# Palladium vacancies: maximum shift of a host atom, defect formation energy and outward shift of the neighbours

For 8 palladium vacancies we have calculated the maximum shift of a host atom, defect formation energy and outward shift of the neighbours with PET-OMat-S, using UPET 0.3.1, and the results are collected in the following table.

\begin{tabular}{lrrrrr}
\hline
crystal & crystal structure & defect & max. shift of a host atom (Å) & defect formation energy (eV) & mean outward shift of neighbours (Å) \\
\hline
PdPtSi & P-62m & Pd vacancy, cell of 26 atoms & 0.088 & 1.28 & 0.0 \\
CdPd5Se & P4/mmm & Pd vacancy (12-fold site), cell of 27 atoms & 0.060 & 1.13 & 0.0 \\
MnPd2 & Pnma & Pd vacancy (site 2 of 2), cell of 23 atoms & 0.104 & 1.22 & 0.0 \\
Pd & hcp & Pd vacancy, cell of 35 atoms & 0.050 & 1.09 & 0.0 \\
Co2Pd & Immm & Pd vacancy, cell of 26 atoms & 0.095 & 1.95 & 0.0 \\
PdPt & R-3m & Pd vacancy, cell of 31 atoms & 0.060 & 0.86 & -0.1 \\
LiMnPd2 & Heusler & Pd vacancy, cell of 31 atoms & 0.069 & 1.65 & -0.1 \\
HfPdSn & half-Heusler & Pd vacancy, cell of 23 atoms & 0.128 & 2.78 & -0.1 \\
\hline
\end{tabular}

The largest maximum shift of a host atom in the table belongs to the Pd vacancy in HfPdSn (0.128 Å), the smallest to the Pd vacancy in Pd (0.050 Å). The maximum shift of a host atom tends to follow the defect formation energy. Crystals whose defect formation energy is higher mostly show a larger maximum shift of a host atom, though not in every case. Exceptions exist, and the Pd vacancy in LiMnPd2 and the Pd vacancy in MnPd2 provide one. Although the Pd vacancy in LiMnPd2 has the higher defect formation energy of the two, 1.65 eV against 1.22 eV, its maximum shift of a host atom of 0.069 Å is smaller than that of the Pd vacancy in MnPd2, 0.104 Å.

Each defect is taken as neutral, and its energy is given for exchange of atoms with the pure elements.